### Table of crystals that contain titanium with their mean nearest-neighbour distance and maximum atomic spin moment

Below you'll find mean nearest-neighbour distance and maximum atomic spin moment for 13 crystals that contain titanium. These are calculated values (optB88-vdW, run in SIESTA).

| crystal | structure | mean nearest-neighbour distance (Å) | max. spin moment of an atom (μB) |
|---|---|---|---|
| TiTaNbVO8 | Pmm2 | 1.884 | 1.7 |
| TiNbV2O8 | Immm | 1.964 | 1.3 |
| Ti2NbMoO8 | C2/m | 1.989 | 1.3 |
| Ti2TaNbO8 | Immm | 2.004 | 0.3 |
| TiTaO4 | Cmmm | 2.013 | 0.4 |
| TiTaN2O | Fmmm | 2.036 | 0.9 |
| HfTiCr2N4 | P2/m | 2.116 | 2.3 |
| Sr3Ti2RuO9 | P-3m1 | 2.126 | 1.3 |
| Sr3ZrTiRuO9 | P3m1 | 2.142 | 1.3 |
| TiCl3 | R-3 | 2.428 | 0.9 |
| Ti2Br3Cl3 | Pm | 2.476 | 0.0 |
| TiCo2Sn | Heusler | 2.636 | 1.0 |
| TiCd2 | P6_3/mmc | 2.866 | 1.4 |

HfTiCr2N4 has the largest maximum atomic spin moment in the table (2.3 μB), and Ti2Br3Cl3 has the smallest maximum atomic spin moment (0.0 μB). The maximum atomic spin moment and the mean nearest-neighbour distance don't appear to be related in any obvious way here.